## Surface energy and mean nearest-neighbour distance for a set of films with (010) faces

Calculated values of surface energy and mean nearest-neighbour distance are reported here for 11 films with (010) faces. All calculations used SevenNet-0 as implemented in SevenNet.

| crystal | crystal structure | film | surface energy (J/m²) | mean nearest-neighbour distance (Å) |
|---|---|---|---|---|
| Ga2InSb3(010) | Imm2 | 6.7 Å | 0.35 | 2.695 |
| YTaO4(010) | P2/c | 16.3 Å | 0.63 | 1.980 |
| CrAs(010) | Pnma | 3.6 Å | 0.78 | 2.427 |
| ScTaO4(010) | C2/c | 10.8 Å | 0.81 | 1.943 |
| SiGeO4(010) | Cmmm | 12.4 Å | 0.91 | 1.814 |
| HfSiO4(010) | Cmmm | 6.6 Å | 0.93 | 1.835 |
| SnSiO4(010) | Cmmm | 9.7 Å | 1.14 | 1.869 |
| SiO2(010) | Cc | 8.8 Å | 1.67 | 1.583 |
| TaNb(010) | Cmme | 4.7 Å | 2.24 | 2.707 |
| MgZn3O4(010) | Amm2 | 11.9 Å | 2.41 | 1.954 |
| VW(010) | Cmmm | 6.6 Å | 4.13 | 2.632 |

VW(010) has the highest surface energy, at 4.13 J/m². Ga2InSb3(010) has the lowest, at 0.35 J/m². Sorting the entries by surface energy does not produce any clear trend in mean nearest-neighbour distance.